**Worked example: the density and volume per atom of crystals of two elements**

We begin with a table of 7 crystals of two elements. It shows the density and volume per atom of each crystal, calculated in SevenNet 0.13.0 with SevenNet-l3i5.

```
crystal  structure  density (g/cm³)  volume per atom (Å³)
NiS      NiAs type              5.7                 13.30
AlCu     CsCl type              5.6                 13.31
Zn11Co2      I-43m              7.7                 13.87
RhRu5        P-3m1             12.0                 13.97
Al3Ir     P6_3/mmc              7.3                 15.60
LiCl     rock salt              2.1                 17.16
La2O3         Ia-3              5.8                 18.53
```

Among these crystals, the volume per atom is largest for La2O3 and smallest for NiS, with values of 18.53 Å³ and 13.30 Å³ respectively. If we compare volume per atom and density, no consistent pattern emerges in this set. Let us recall how density is obtained. We take the mean atomic mass, in u, and divide it by the volume per atom, in Å³. Multiplying by 1.6605 then gives the density in g/cm³.